Below are the band gap, bulk modulus, lattice parameter a and static permittivity of 8 crystals of space group P31m that contain selenium. The calculations used PBEsol as implemented in VASP 6.6.1.

```
crystal,band gap (eV),bulk modulus (GPa),a (Å),static relative permittivity
Mg6Te5Se,2.265,38.1,7.800,7.9
Mg6TeSe5,2.400,45.7,7.405,7.5
Mg3Zn2CdSe6,1.487,53.4,7.186,8.9
Mg3Zn3TeSe5,1.629,52.8,7.176,9.0
Mg3ZnCd2Se3S3,1.551,56.4,7.128,8.5
Mg3Zn2CdSe3S3,1.733,59.0,7.033,8.5
Mg6SeS5,3.142,56.4,7.028,6.9
Zn6Se5S,1.386,66.8,6.836,9.8
```

Compared pair by pair, the crystal whose static permittivity is higher usually has the smaller band gap. The tendency does not hold for Mg3Zn3TeSe5 and Mg3Zn2CdSe6. Although Mg3Zn3TeSe5 has a higher static permittivity (9.0 against 8.9), its band gap of 1.629 eV is larger than the 1.487 eV of Mg3Zn2CdSe6.